For this part of the work we calculated the density and volume per atom of 9 crystals that contain nickel, using PBE as implemented in Quantum ESPRESSO, and the results are collected in the table below. The mean atomic mass depends only on the formula, so it is not an outcome of the calculations.

```
crystal,structure,mean atomic mass (u),density (g/cm³),volume per atom (Å³)
Ni3Ag3Au2Sn4,P2/m,114,10.4,18.28
NiPtSiGe,Pm,89,10.1,14.56
NiCuSn,I4/mmm,80,8.8,15.15
InNi2,P6_3/mmc,77,9.1,14.11
Ni3Mo,Pmmn,68,9.5,11.87
Ni3Cu5,P2/m,62,9.0,11.44
CrFeNi2P2,P-62m,48,7.0,11.29
Al2CoNi2,I4/mmm,46,6.6,11.63
NiCO3,R-3c,24,4.3,9.23
```

In most cases, the crystals whose mean atomic mass is higher are also those whose volume per atom is larger. Against this trend, NiPtSiGe combines a higher mean atomic mass than NiCuSn (89 u versus 80 u) with a volume per atom that is smaller (14.56 Å³ versus 15.15 Å³). Among these crystals, Ni3Ag3Au2Sn4 has the largest volume per atom, at 18.28 Å³, while NiCO3 has the smallest, at 9.23 Å³.

Volumes calculated with PBE tend to be a little larger than measured ones, which makes the resulting densities slightly too low.